### Data brief: Debye temperature and formation energy of crystals that contain manganese

Below are Debye temperature and formation energy of 9 crystals that contain manganese. None of the values is measured. They were computed in MACE with MACE-MPA-0.

| crystal | structure | elastic Debye temperature (K) | formation energy (eV/atom) |
|---|---|---|---|
| MnZn2Al2Ni3 | P4mm | 400.96 | -0.3720 |
| MnCoB2 | P2_1/m | 751.95 | -0.4334 |
| Li2MnCl4 | I4/mmm | 355.12 | -1.5884 |
| MnCo | CsCl type | 527.55 | -0.0613 |
| LuMnHg2 | P4/mmm | 177.95 | -0.0921 |
| TiNb2MnP2 | Pmn2_1 | 495.68 | -0.8971 |
| Mn2Ni4AuPd | Pmmm | 378.98 | -0.0850 |
| Mn2Ni6Pd3Pt | Pmm2 | 385.52 | -0.0934 |
| MnFeNi5Pd | Immm | 471.65 | -0.0782 |

Knowing the formation energy of a crystal here says little about its Debye temperature. No crystal here exceeds MnCoB2 in Debye temperature, at 751.95 K. None falls below LuMnHg2, at 177.95 K.